Results for crystals that contain aluminium: elastic constant C11, estimated Vickers hardness and minimum optical phonon frequency

The table below lists the elastic constant C11, estimated Vickers hardness and minimum optical phonon frequency of 18 crystals that contain aluminium, calculated with PBEsol in VASP.

| crystal | C11 (GPa) | estimated Vickers hardness (GPa) | min. optical phonon at Γ (cm⁻¹) |
|---|---|---|---|
| Al2BSb2As (I-4m2) | 129.1 | 6.05 | 65 |
| AlIn3Sb4 (I-42m) | 65.2 | 3.38 | 39 |
| Al2Ga3InP6 (P3m1) | 145.8 | 6.78 | 41 |
| AlGa2PN2 (I-4m2) | 277.9 | 11.70 | 114 |
| AlIn2As2N (I-4m2) | 134.2 | 5.08 | 60 |
| Al3BAs4 (R3m) | 135.8 | 6.59 | 55 |
| AlB2SbP2 (I-4m2) | 217.7 | 11.54 | 127 |
| Al3InAs4 (R3m) | 121.2 | 5.35 | 41 |
| Al4SbAs3 (I-42m) | 99.7 | 5.45 | 81 |
| Al5SbAs4 (I-4m2) | 124.5 | 5.52 | 57 |
| AlGa3P2N2 (P3m1) | 192.2 | 9.00 | 64 |
| Al2BSb3 (P3m1) | 103.7 | 5.05 | 43 |
| Al3GaInP5 (R3m) | 146.8 | 6.57 | 48 |
| AlGa3Sb3As (R3m) | 106.0 | 4.98 | 36 |
| InAlSb2 (I-42d) | 70.8 | 3.74 | 45 |
| Al2GaAs2N (I-4m2) | 177.7 | 7.32 | 72 |
| AlAs (Pa-3) | 124.9 | 6.40 | 81 |
| AlGaB2N4 (P3m1) | 417.1 | 21.11 | 134 |

Of all crystals listed, AlGaB2N4 shows the highest estimated Vickers hardness (21.11 GPa). At the other end of the range stands AlIn3Sb4, with 3.38 GPa. In general, the estimated Vickers hardness is higher where the elastic constant C11 is higher.

The trend does not hold for all pairs. The elastic constant C11 of AlIn2As2N is higher than that of Al5SbAs4 (134.2 GPa against 124.5 GPa), but its estimated Vickers hardness is lower (5.08 GPa against 5.52 GPa). The 5 crystals that contain nitrogen have a mean estimated Vickers hardness of 10.84 GPa, compared with 5.95 GPa for the remaining ones.